**Calculation results for crystals that contain iron, density of states near the Fermi level and net spin moment per atom**

This table holds calculated density of states near the Fermi level and net spin moment per atom for 9 crystals that contain iron. The method was AM05, run in SIESTA. Before these calculations, the structures had been relaxed with PBE.

\begin{tabular}{lrr}
\hline
crystal & DOS within 0.2 eV of the Fermi level (states/eV per atom) & net moment per atom (μB) \\
\hline
Fe4Co (I4/mmm) & 0.60 & 2.345 \\
Mn2Fe2Ni3Pd (Pmmm) & 1.10 & 1.829 \\
FeCoPt2 (I-4m2) & 0.94 & 1.362 \\
FeNi2 (I4/mmm) & 0.88 & 1.280 \\
FePtSb (P-62m) & 1.32 & 0.898 \\
FePtP (P-62m) & 0.92 & 0.786 \\
SrFe2PbO6 (P4/mmm) & 0.22 & 0.727 \\
LaFeTe3 (cubic perovskite) & 1.40 & 0.579 \\
Mn3FeP4 (Pm) & 0.72 & 0.522 \\
\hline
\end{tabular}

The table shows no clear relation between the net spin moment per atom and the density of states near the Fermi level.